# Values of density, mean nearest-neighbour distance and band gap across crystals that contain caesium

The table lists the density, mean nearest-neighbour distance and band gap of 12 crystals that contain caesium, calculated with PBEsol in VASP 6.6.1.

| crystal | density (g/cm³) | mean nearest-neighbour distance (Å) | band gap (eV) |
|---|---|---|---|
| Cs2MnS2 (Ibam) | 4.03 | 2.841 | 1.0 |
| Cs6Cl4O (R-3c) | 3.85 | 3.059 | 2.2 |
| CsPbF3 (R3c) | 6.06 | 2.496 | 3.2 |
| CsKI2 (P4/mmm) | 3.50 | 3.696 | 3.7 |
| Cs2K3LiTeO2 (P-4m2) | 3.18 | 2.565 | 0.6 |
| CsRbSI3Br3 (R3m) | 4.53 | 2.863 | 0.7 |
| Cs5Cd2As3 (I4/mmm) | 5.33 | 3.320 | 0.0 |
| CsKAgSbCl6 (F-43m) | 3.50 | 2.847 | 1.1 |
| Cs2Cd2I5Br (I4/mmm) | 5.05 | 3.122 | 0.0 |
| Cs2Pb2I3Cl3 (Pmmm) | 4.61 | 3.162 | 1.3 |
| Cs2WBr6 (Fm-3m) | 5.25 | 2.790 | 0.0 |
| Cs2GeSnI6 (P4/mmm) | 4.66 | 3.210 | 0.0 |

The largest mean nearest-neighbour distance belongs to CsKI2 (3.696 Å), the smallest to CsPbF3 (2.496 Å). Across these crystals, the band gap does not follow the mean nearest-neighbour distance in any evident way.